The following table contains calculated values: the Young's modulus and elastic constant C44 of 13 crystals that contain cobalt, obtained with MACE-MPA-0 in MACE 0.3.16.

```
crystal      structure  Young's modulus (GPa)  C44 (GPa)
Co7Ag2Sn3         P3m1                     58      21.60
CdCoO2             R3m                     61      11.49
ZnCo2Se4        spinel                    100      43.77
TiCoSi2Ge2         R3m                    146      86.72
Co4AgRh            P-6                    156      51.48
TiAl3Co3Mo        R-3m                    159      48.92
Fe5Co2Pd3       P4/mmm                    166      99.96
CdFeCo2         P4/mmm                    177      96.48
Ti3Co3SiGe2        P-6                    190     106.65
Mn3Ga2Co6Ge      P-3m1                    234      78.64
Fe4Co3Rh        P4/mmm                    256     135.64
TiCo2Ir         P4/mmm                    259     143.02
CoIrRu            P3m1                    421     141.54
```

A tendency can be seen in the table: a higher Young's modulus mostly comes with a higher elastic constant C44. Mn3Ga2Co6Ge and Fe5Co2Pd3 form an exception: with Young's modulus values of 234 GPa and 166 GPa, the elastic constant C44 of Mn3Ga2Co6Ge (78.64 GPa) is lower than that of Fe5Co2Pd3 (99.96 GPa). The highest elastic constant C44 is found for TiCo2Ir and the lowest for CdCoO2.